# Table of volume per atom, effective electron mass, density and minimum direct gap for crystals that contain lanthanum

The table lists the volume per atom, effective electron mass, density and minimum direct gap of 8 crystals that contain lanthanum, calculated with revPBE in SIESTA. With revPBE, volumes usually come out slightly above measured values, which makes densities slightly too low.

```
crystal            volume per atom (Å³)  electron mass (mₑ)  density (g/cm³)  minimum direct gap (eV)
LaCuSbCl (R3m)                   39.791                1.70             3.75                    1.614
LaCuAsCl (R3m)                   35.552                1.32             3.65                    2.018
LaYAl2O6 (R32)                   10.980                1.31             5.71                    4.512
LaTi2TaO8 (I-4m2)                13.585                1.10             5.54                    2.574
LaCuPCl (R3m)                    33.549                1.07             3.33                    2.105
La2YScO6 (Amm2)                  15.574                1.04             5.41                    3.586
La2YAlO6 (Amm2)                  14.781                0.67             5.50                    3.032
LaTaGe2O8 (I-4m2)                13.310                0.42             6.17                    2.799
```

As a rule, the minimum direct gap is smaller for the crystals whose volume per atom is larger. La2YScO6 departs from the tendency relative to LaTi2TaO8: a larger volume per atom (15.574 Å³ against 13.585 Å³) with a larger minimum direct gap (3.586 eV against 2.574 eV). Averaged over the 3 crystals that contain yttrium, the minimum direct gap is 3.710 eV. Over the remaining crystals it is 2.222 eV. The series LaCuPCl 2.105 eV, LaCuAsCl 2.018 eV, LaCuSbCl 1.614 eV replaces one element by the next one down its group. The minimum direct gap decreases at every step.